### Crystals that contain molybdenum and their formation energy, shear modulus, Poisson's ratio and elastic constant C13

Here you find calculated formation energy, shear modulus, Poisson's ratio and elastic constant C13 for 6 crystals that contain molybdenum. The method is PET-MAD-S 1.6+D3(BJ), and the program is UPET.

| crystal | structure | formation energy (eV/atom) | shear modulus (GPa) | Poisson's ratio | C13 (GPa) |
|---|---|---|---|---|---|
| MoTeSe | R3m | -0.51 | 33.0 | 0.204 | 13 |
| MoSeS | P-3m1 | -0.90 | 30.3 | 0.223 | 4 |
| Mo4Te3Se5 | P3m1 | -0.56 | 29.7 | 0.210 | 10 |
| MoTeSe | P-6m2 | -0.51 | 29.3 | 0.191 | 11 |
| W2Mo2TeSe7 | P3m1 | -0.62 | 27.0 | 0.231 | 7 |
| WMoTe4 | P-6m2 | -0.20 | 20.9 | 0.252 | 10 |

MoSeS has the lowest elastic constant C13 of all entries. MoTeSe (R3m) has the highest elastic constant C13. Crystals with a higher formation energy tend to have a higher elastic constant C13 as well. Compare WMoTe4 (formation energy -0.20 eV/atom, elastic constant C13 10 GPa) with MoTeSe (R3m) (formation energy -0.51 eV/atom, elastic constant C13 13 GPa). WMoTe4 has the higher formation energy, yet the lower elastic constant C13.